Crystals of space group I4/mmm that contain tungsten: product of resistivity and mean free path, basal-plane Drude plasma energy, Grüneisen parameter and Debye temperature

This table holds calculated product of resistivity and mean free path, basal-plane Drude plasma energy, Grüneisen parameter and Debye temperature for 6 crystals of space group I4/mmm that contain tungsten. The method was PBEsol, and the program was VASP.

```
crystal  resistivity × mean free path (×10⁻¹⁶ Ω m²)  basal-plane Drude plasma energy (eV)  Grüneisen parameter at 300 K  elastic Debye temperature (K)
W2Mo                                          7.460                                   7.9                          1.71                         396.81
WSi2                                         47.248                                   2.6                          1.68                         618.66
WMo2                                          6.678                                   8.2                          1.68                         425.56
TaW2                                          9.592                                   7.1                          1.65                         345.69
NbW2                                          9.202                                   7.3                          1.59                         367.72
TiW2                                          6.573                                   7.2                          1.54                         282.36
```

Top of the range in Debye temperature: WSi2, 618.66 K. Bottom: TiW2, 282.36 K. A higher Debye temperature usually goes with a larger Grüneisen parameter in this table. WSi2 goes against this. Its Debye temperature is higher than that of W2Mo (618.66 K against 396.81 K). Yet its Grüneisen parameter is smaller (1.68 against 1.71).